### Results for crystals that contain platinum: density of states near the Fermi level and Fermi velocity

Below are 7 crystals that contain platinum. Their density of states near the Fermi level and Fermi velocity come from calculations with PBE, run in GPAW. Before these calculations, each structure had been relaxed with r2SCAN. Unlike the other columns, the mean atomic mass was not computed. It is simply read off from the formula.

```
crystal             DOS within 0.2 eV of the Fermi level (states/eV per atom)  mean Fermi velocity (×10⁵ m/s)  mean atomic mass (u)
PtSi (CsCl type)                                                         0.33                            9.84                   112
PtSi (zinc blende)                                                       0.41                            9.56                   112
PtSi (wurtzite)                                                          0.33                            9.26                   112
PtSi (NiAs type)                                                         0.36                            8.90                   112
CuPt (R-3m)                                                              0.43                            7.39                   129
HfPt (Cmcm)                                                              0.47                            4.18                   187
TiCuPtW (P4mm)                                                           1.02                            2.12                   123
```

Of the crystals in the table, 4 contain silicon. These have a mean density of states near the Fermi level of 0.36 states/eV per atom. The other crystals have a mean of 0.64 states/eV per atom. On the whole, a higher density of states near the Fermi level goes with a lower Fermi velocity in this table. A few crystals may not follow this. The tendency does not hold everywhere. Take PtSi (zinc blende) and PtSi (wurtzite). The density of states near the Fermi level of PtSi (zinc blende) is 0.41 states/eV per atom and that of PtSi (wurtzite) is 0.33 states/eV per atom, so PtSi (zinc blende) has the higher density of states near the Fermi level. Even so, the Fermi velocity of PtSi (zinc blende) is higher than that of PtSi (wurtzite), 9.56 ×10⁵ m/s compared with 9.26 ×10⁵ m/s.